# Computed volume per atom, density and density of states near the Fermi level: crystals that contain nitrogen

Below are volume per atom, density and density of states near the Fermi level of 8 crystals that contain nitrogen. All values were calculated with rev-vdW-DF2 in CP2K.

| crystal | structure | volume per atom (Å³) | density (g/cm³) | DOS within 0.2 eV of the Fermi level (states/eV per atom) |
|---|---|---|---|---|
| Al2Ga2AsN3 | P3m1 | 14.42 | 4.5 | 0.1 |
| ZrTi2NbN4 | P2/m | 10.51 | 6.6 | 0.4 |
| TiVCN | R3m | 9.24 | 5.6 | 0.4 |
| HfTaCN | P3m1 | 11.26 | 14.2 | 0.2 |
| ZrTi3NbN5 | I4mm | 10.42 | 6.3 | 0.4 |
| Ti4NbN5 | R-3m | 9.78 | 6.0 | 0.4 |
| Ti2PN | R-3m | 12.29 | 4.8 | 0.4 |
| B4Sb2AsN | R3m | 14.60 | 5.3 | 0.1 |

The density of states near the Fermi level and the volume per atom tend to move in opposite directions: a higher density of states near the Fermi level mostly comes with a smaller volume per atom. The trend fails for Ti2PN against HfTaCN. Density of states near the Fermi level: 0.4 states/eV per atom and 0.2 states/eV per atom. Volume per atom: 12.29 Å³ and 11.26 Å³. So Ti2PN has the higher density of states near the Fermi level, yet its volume per atom is larger.

Averaged over the 5 crystals that contain titanium, the volume per atom is 10.45 Å³. The remaining crystals average 13.43 Å³. B4Sb2AsN has the largest volume per atom in the table, 14.60 Å³, and TiVCN the smallest, 9.24 Å³.